For 11 point defects in crystals that contain aluminium, the table gives the defect formation energy, outward shift of the neighbours and maximum shift of a host atom, as calculated with MACE-MPA-0 in MACE.

| crystal | crystal structure | defect | defect formation energy (eV) | mean outward shift of neighbours (Å) | max. shift of a host atom (Å) |
|---|---|---|---|---|---|
| AlAs | zinc blende | As vacancy, cell of 31 atoms | 2.44 | -0.4 | 0.37 |
| AlIn5As6 | P3m1 | As-on-In antisite (site 5 of 5), cell of 36 atoms | 1.42 | -0.1 | 0.07 |
| Al5Mo | R-3c | Al vacancy (next to 10 Al and 2 Mo), cell of 47 atoms | 0.86 | -0.1 | 0.15 |
| Al2GaN3 | P3m1 | Al-on-Ga antisite (site 1 of 2), cell of 48 atoms | -1.88 | 0.0 | 0.06 |
| Al10WMo | P312 | Al vacancy (site 1 of 5), cell of 35 atoms | 1.55 | 0.0 | 0.09 |
| Al2GaInO6 | Cm | O vacancy (next to 2 Al, 1 Ga and 1 In), cell of 29 atoms | 4.89 | 0.0 | 0.32 |
| La2AlCo2As | P4mm | Al vacancy, cell of 23 atoms | 1.95 | 0.0 | 0.16 |
| YAlO3 | Pnma | O vacancy (4-fold site), cell of 39 atoms | 6.96 | 0.1 | 0.11 |
| Al2InBSb4 | Pmm2 | Sb vacancy (next to 2 Al and 2 B), cell of 31 atoms | 2.02 | 0.2 | 0.74 |
| AlGa3O6 | Cm | Ga vacancy (site 1 of 3), cell of 29 atoms | 9.51 | 0.2 | 0.40 |
| Al3GaO6 | Cm | Al vacancy (site 3 of 3), cell of 29 atoms | 12.71 | 0.2 | 0.40 |

Crystals with a higher defect formation energy mostly have a larger maximum shift of a host atom as well. An exception: the defect formation energy of the O vacancy in YAlO3 is higher than that of the Sb vacancy in Al2InBSb4 (6.96 eV against 2.02 eV), but its maximum shift of a host atom is smaller (0.11 Å against 0.74 Å). The maximum shift of a host atom is largest for the Sb vacancy in Al2InBSb4 (0.74 Å) and smallest for the Al-on-Ga antisite in Al2GaN3 (0.06 Å).

Defects: neutral. Reference for exchanged atoms: the pure elements.